Computed distance to the site's neighbours, maximum gap near the Fermi level and change in volume per atom of selected point defects in crystals that contain bismuth

Calculations with rev-vdW-DF2 in VASP supplied the distance to the site's neighbours, maximum gap near the Fermi level and change in volume per atom shown below for 12 point defects in crystals that contain bismuth.

| crystal | crystal structure | defect | mean distance to neighbours (Å) | max. gap near the Fermi level (eV) | change in volume (%) |
|---|---|---|---|---|---|
| BiIO | P4/nmm | Pb-doped, cell of 24 atoms | 2.528 | 1.7 | 2.203 |
| BiBr3 | C2/m | Si-doped, cell of 32 atoms | 2.595 | 1.3 | −2.397 |
| BiSbTe2Se | R3m | Hf-doped, cell of 35 atoms | 2.817 | 0.4 | 0.103 |
| BiI | C2/m | Cl-doped, cell of 24 atoms | 2.827 | 0.6 | −1.313 |
| GeBi3SbTe7 | P3m1 | Se-doped, cell of 36 atoms | 2.907 | 0.3 | −0.760 |
| GeBiSbS4 | R3m | Pb-doped, cell of 28 atoms | 2.917 | 0.3 | 0.445 |
| GeBi2Sb2Te7 | P3m1 | 14.3% P | 2.920 | 0.2 | −6.928 |
| BiSbTeSe2 | Cm | Cl-doped, cell of 30 atoms | 2.960 | 0.3 | 1.069 |
| AgBiSCl2 | Cmcm | Ge-doped, cell of 30 atoms | 2.973 | 1.1 | −1.955 |
| GeBi2Te4 | R-3m | Ga-doped, cell of 28 atoms | 3.018 | 0.5 | −0.571 |
| BiSb3Te5Se | R3m | Cd-doped, cell of 30 atoms | 3.064 | 0.3 | −1.313 |
| SnBi4Te7 | P-3m1 | 25% Pb | 3.222 | 0.2 | −1.133 |

Within this set, knowing the change in volume per atom of a crystal says little about its distance to the site's neighbours.